# Density of states near the Fermi level, net spin moment per atom, degree of spin polarisation near the Fermi level and density of states at the Fermi level of crystals that contain oxygen

We calculated the density of states near the Fermi level, net spin moment per atom, degree of spin polarisation near the Fermi level and density of states at the Fermi level of 6 crystals that contain oxygen with PBE. The calculations used the unnamed code. The table gives the results.

<table>
<tr><th>crystal</th><th>structure</th><th>DOS within 0.2 eV of the Fermi level (states/eV per atom)</th><th>net moment per atom (μB)</th><th>degree of spin polarisation (%)</th><th>DOS at the Fermi level (states/eV per atom)</th></tr>
<tr><td>FeO</td><td>P4_2/mmc</td><td>0.9</td><td>1.046</td><td>69.7</td><td>0.84</td></tr>
<tr><td>Sr2TiRuO6</td><td>I4/m</td><td>0.2</td><td>0.200</td><td>82.7</td><td>0.23</td></tr>
<tr><td>VO2</td><td>rutile</td><td>0.5</td><td>0.333</td><td>96.3</td><td>0.49</td></tr>
<tr><td>Sr2ZrRuO6</td><td>I4/m</td><td>0.3</td><td>0.200</td><td>99.0</td><td>0.29</td></tr>
<tr><td>RuPbO3</td><td>cubic perovskite</td><td>0.5</td><td>0.367</td><td>12.6</td><td>0.46</td></tr>
<tr><td>Ba2TiRuO6</td><td>P4/mmm</td><td>0.4</td><td>0.068</td><td>18.1</td><td>0.37</td></tr>
</table>

For density of states at the Fermi level, FeO stands at the top with 0.84 states/eV per atom. Sr2TiRuO6 stands at the bottom with 0.23 states/eV per atom. Density of states at the Fermi level and density of states near the Fermi level mostly rise together. A higher density of states at the Fermi level usually comes with a higher density of states near the Fermi level.